## Minimum direct gaps of crystals that contain gallium

Below are 9 crystals that contain gallium with their minimum direct gaps, calculated with HSEsol using VASP 6.6.1. Relaxation of the structures was done separately, with PBE+D3(BJ). Mean atomic masses were taken from the formulas rather than calculated.

```
crystal              minimum direct gap (eV)  mean atomic mass (u)
GaInS2 (P-6m2)                         1.756                  62.2
GaAuCl4 (C2/m)                         2.620                  68.1
GaSe (P-6m2)                           1.564                  74.3
TaGaSe2S2 (Pm)                         0.509                  78.8
GaIn3Se4 (Pm)                          0.990                  91.3
Ga5In3Te3Se5 (P3m1)                    0.517                  91.9
GaAuBr4 (C2/m)                         2.726                  97.7
GaTe (P-6m2)                           1.024                  98.7
AlGa2InTe4 (P3m1)                      1.148                  99.0
```

There is no obvious link between the minimum direct gap and the mean atomic mass here. The range of minimum direct gap runs from 0.509 eV for TaGaSe2S2 up to 2.726 eV for GaAuBr4.